# Maximum shift of a host atom and gap between filled and empty levels of point defects in crystals that contain zirconium

Calculated values of maximum shift of a host atom and gap between filled and empty levels for 12 point defects in crystals that contain zirconium follow. Method: r2SCAN. Program: unnamed code.

<table>
<tr><th>crystal</th><th>crystal structure</th><th>defect</th><th>max. shift of a host atom (Å)</th><th>gap between filled and empty levels (eV)</th></tr>
<tr><td>ZrPtSn2Se4S4</td><td>–</td><td>Sn-on-Se antisite (next to 2 Sn and 1 Zr), sheet, cell of 36 atoms</td><td>0.722</td><td>0.0</td></tr>
<tr><td>ZrTi3O8</td><td>Cmmm</td><td>Zr-on-Ti antisite (site 1 of 2), cell of 24 atoms</td><td>0.127</td><td>2.6</td></tr>
<tr><td>ZrHfSO3</td><td>Pmm2</td><td>Hf-on-Zr antisite, cell of 24 atoms</td><td>0.022</td><td>2.5</td></tr>
<tr><td>ZrSeS</td><td>–</td><td>Zr vacancy (next to 2 S and 4 Se), sheet, cell of 35 atoms</td><td>0.776</td><td>1.2</td></tr>
<tr><td>Zr4HfO10</td><td>I4/m</td><td>Hf-on-Zr antisite, cell of 45 atoms</td><td>0.010</td><td>3.9</td></tr>
<tr><td>ZrHf2TiO8</td><td>I-4</td><td>Zr-on-Hf antisite (8-fold site), cell of 48 atoms</td><td>0.015</td><td>3.9</td></tr>
<tr><td>ZrHfGe2O8</td><td>I-4</td><td>Li interstitial, cell of 25 atoms</td><td>0.173</td><td>0.0</td></tr>
<tr><td>ZrHfTiGeO8</td><td>I-4</td><td>Zr-on-Ge antisite, cell of 60 atoms</td><td>0.200</td><td>3.7</td></tr>
<tr><td>SrZrTeO6</td><td>P312</td><td>Zr interstitial, cell of 28 atoms</td><td>0.483</td><td>2.6</td></tr>
<tr><td>ZrTlCuN2</td><td>P-4m2</td><td>Zr interstitial, cell of 41 atoms</td><td>0.806</td><td>0.0</td></tr>
<tr><td>ZrO2</td><td>P2_1/c</td><td>Li interstitial, cell of 25 atoms</td><td>0.207</td><td>0.0</td></tr>
<tr><td>ZrTiGe2O8</td><td>Immm</td><td>Ti-on-Zr antisite, cell of 48 atoms</td><td>0.116</td><td>1.8</td></tr>
</table>

The maximum shift of a host atom ranges from 0.010 Å for the Hf-on-Zr antisite in Zr4HfO10 to 0.806 Å for the Zr interstitial in ZrTlCuN2. Where the gap between filled and empty levels is larger, the maximum shift of a host atom is mostly smaller. Against this, the Zr-on-Ge antisite in ZrHfTiGeO8 has a larger gap between filled and empty levels than the Hf-on-Zr antisite in ZrHfSO3 (3.7 eV against 2.5 eV) but a larger maximum shift of a host atom (0.200 Å against 0.022 Å). The maximum shift of a host atom averages 0.150 Å among the 9 crystals that contain oxygen and 0.768 Å among the others.